## Computed net spin moment per atom, band gap on the k-point mesh and formation energy for crystals that contain iron

Below are net spin moment per atom, band gap on the k-point mesh and formation energy of 9 crystals that contain iron, calculated with PBE+U using VASP. Zero stands for any gap under 0.1 eV. The mean atomic mass needs no calculation, just the formula.

| crystal | structure | net moment per atom (μB) | gap on the k-point mesh (eV) | formation energy (eV/atom) | mean atomic mass (u) |
|---|---|---|---|---|---|
| Rb3Mg2FeF9 | P6_3/mmc | 0.27 | 4.11 | −3.29 | 35.46 |
| RbCrFeF6 | Imma | 0.00 | 2.25 | −2.95 | 34.14 |
| Y2Fe2O5 | Pbam | 0.00 | 2.04 | −2.69 | 41.06 |
| CaFeCoO4 | Pmmn | 0.00 | 2.04 | −2.06 | 31.26 |
| LiCr3Fe2O8 | R3m | 0.64 | 1.87 | −2.15 | 28.76 |
| Cr2Fe2NiO8 | Cmce | 0.61 | 1.04 | −1.69 | 30.95 |
| Na3Fe2O4 | Cmcm | 0.11 | 0.55 | −1.59 | 27.18 |
| Na2Cr3FeO8 | C2/m | 0.86 | 0.54 | −2.02 | 27.56 |
| GdAl6Fe6 | Immm | 0.22 | 0.00 | −0.37 | 50.32 |

A larger band gap on the k-point mesh usually goes with a lower formation energy. Compare CaFeCoO4 and LiCr3Fe2O8: the band gap on the k-point mesh of CaFeCoO4 is larger (2.04 eV against 1.87 eV), while its formation energy is higher (−2.06 eV/atom against −2.15 eV/atom). Rb3Mg2FeF9 tops the table in band gap on the k-point mesh with 4.11 eV, while GdAl6Fe6 sits at the bottom with 0.00 eV.

Whether every crystal here can actually be made is not something these calculations tell you. Some are purely hypothetical.